Using VASP with PBEsol, the density and volume per atom were computed for 11 crystals that contain chlorine. The table below summarises the results. The mean atomic mass given in the table was not a result of the calculations but followed from the chemical formula.

| crystal | structure | density (g/cm³) | mean atomic mass (u) | volume per atom (Å³) |
|---|---|---|---|---|
| Na2TlCl3 | P-3m1 | 3.9 | 59.45 | 25.00 |
| KCl | NiAs type | 2.0 | 37.27 | 30.67 |
| NaSrCl3 | Pna2_1 | 2.7 | 43.39 | 26.51 |
| Mg2SbCl | R-3m | 3.5 | 51.45 | 24.65 |
| CaClF | P4/nmm | 3.1 | 31.51 | 16.69 |
| HCl | rock salt | 2.7 | 18.23 | 11.07 |
| LiCl | zinc blende | 1.8 | 21.20 | 20.09 |
| YBeCl5 | P4/mmm | 3.5 | 39.31 | 18.56 |
| InCl | Cmc2_1 | 4.6 | 75.13 | 27.33 |
| KCl | Cm | 2.4 | 37.27 | 26.28 |
| RbCl | Immm | 2.9 | 60.46 | 35.09 |

The volume per atom and the mean atomic mass generally rose together: a larger volume per atom mostly went with a higher mean atomic mass. This tendency did not hold for KCl (NiAs type) and Na2TlCl3. Although KCl (NiAs type) had the larger volume per atom (30.67 Å³ against 25.00 Å³), its mean atomic mass of 37.27 u was lower than the 59.45 u of Na2TlCl3.